# Table of ionisation energy and minimum direct gap: films with (11-20) faces

I ran r2SCAN+D3(BJ) calculations in VASP for 9 films with (11-20) faces and collected their ionisation energy and minimum direct gap in the table below. Structure relaxation was done earlier, with PBE.

```
crystal           crystal structure    film  ionisation energy (eV)  minimum direct gap (eV)
MgO(11-20)                 P6_3/mmc   8.8 Å                     5.5                    3.596
Al2Ga3P5(11-20)                 R3m   3.9 Å                     6.0                    2.500
MgCd4Se5(11-20)                 R3m   8.7 Å                     6.1                    1.951
Li4BrCl3(11-20)                R-3m   9.3 Å                     6.7                    5.337
AlIn2AsP2(11-20)               P3m1  10.4 Å                     5.5                    1.616
AlInSbP(11-20)                 P3m1   4.3 Å                     5.5                    1.877
AlGa4Sb5(11-20)                 R3m   6.6 Å                     4.9                    0.633
Li3As(11-20)                 P6/mmm   4.5 Å                     3.5                    1.567
Mg2SeS(11-20)                  P3m1  12.5 Å                     6.7                    3.620
```

On the whole, the ionisation energy is higher where the minimum direct gap is larger. MgO(11-20) and MgCd4Se5(11-20) go against this. MgO(11-20) has the larger minimum direct gap of the two, 3.596 eV compared with 1.951 eV, but its ionisation energy, 5.5 eV, is lower than the 6.1 eV of MgCd4Se5(11-20).